Change in volume per atom and distance to the site's neighbours for a set of point defects in crystals that contain arsenic

Below are calculated values of the change in volume per atom and distance to the site's neighbours for 13 point defects in crystals that contain arsenic. The method is PBEsol, and the program is VASP 6.6.1.

| crystal | crystal structure | defect | change in volume (%) | mean distance to neighbours (Å) |
|---|---|---|---|---|
| AlBAs2 | P3m1 | Be-doped, cell of 36 atoms | −2.4 | 2.2051 |
| Ga3In3As5P | Pmm2 | Si-doped, cell of 24 atoms | −1.5 | 2.3750 |
| CdSnAs2 | I-42d | Ge-doped, cell of 32 atoms | −1.4 | 2.4691 |
| TaAs2 | C2/m | 12.5% P | −1.4 | 2.6580 |
| TaNb3Sb2As2 | Pmm2 | 16.7% W | −1.0 | 2.7216 |
| LaRhAs | I4_1md | 10% Si | −0.1 | 2.3170 |
| GaIn3AsN3 | Cm | C-doped, +1% biaxial strain in the (11-20) plane, cell of 32 atoms | 0.0 | 2.1455 |
| AlGaInAs3 | P3m1 | S-doped, cell of 24 atoms | 0.1 | 2.5706 |
| LaAsTe | Pnma | 12.5% Se | 0.6 | 2.6915 |
| InAs | zinc blende | Pb-doped, cell of 32 atoms | 1.4 | 2.7742 |
| In2AsP | P3m1 | Se-doped, cell of 36 atoms | 1.5 | 2.7466 |
| AlGaSbAs | Pm | 12.5% Sn | 1.9 | 2.7511 |
| GaAlAs2 | P3m1 | Pb-doped, cell of 36 atoms | 2.2 | 2.7508 |

In most cases, a larger distance to the site's neighbours goes with a larger change in volume per atom. Compare Ge-doped CdSnAs2 with C-doped GaIn3AsN3. The distance to the site's neighbours is larger for Ge-doped CdSnAs2 (2.4691 Å) than for C-doped GaIn3AsN3 (2.1455 Å). Still, the change in volume per atom of Ge-doped CdSnAs2 is smaller, at −1.4 % against 0.0 %.